Band gap, Young's modulus and lattice parameter a of crystals with the cubic perovskite structure

HSE06 calculations in VASP 6.6.1 give the band gap, Young's modulus and lattice parameter a of the 10 crystals with the cubic perovskite structure listed here.

```
crystal,band gap (eV),Young's modulus (GPa),a (Å)
CaSiO3,5.8,415,3.57
SrTiO3,3.3,308,3.90
LiTaO3,3.7,297,3.92
NaTaO3,3.7,314,3.94
TaAgO3,3.4,275,3.96
KTaO3,3.5,340,3.99
SrSnO3,3.2,249,4.06
BaZrO3,4.7,254,4.19
LiPbBr3,2.1,17,5.91
CsPbBr3,2.3,23,5.96
```

As a rule, where the lattice parameter a is larger, the Young's modulus is lower. One exception is KTaO3. Its lattice parameter a is larger than that of LiTaO3, 3.99 Å against 3.92 Å, but its Young's modulus is higher, 340 GPa against 297 GPa. Of all entries, CaSiO3 has the highest Young's modulus (415 GPa) and LiPbBr3 the lowest (17 GPa). The series LiTaO3 297 GPa, NaTaO3 314 GPa, KTaO3 340 GPa replaces one element by the next in its group, and each step raises the Young's modulus.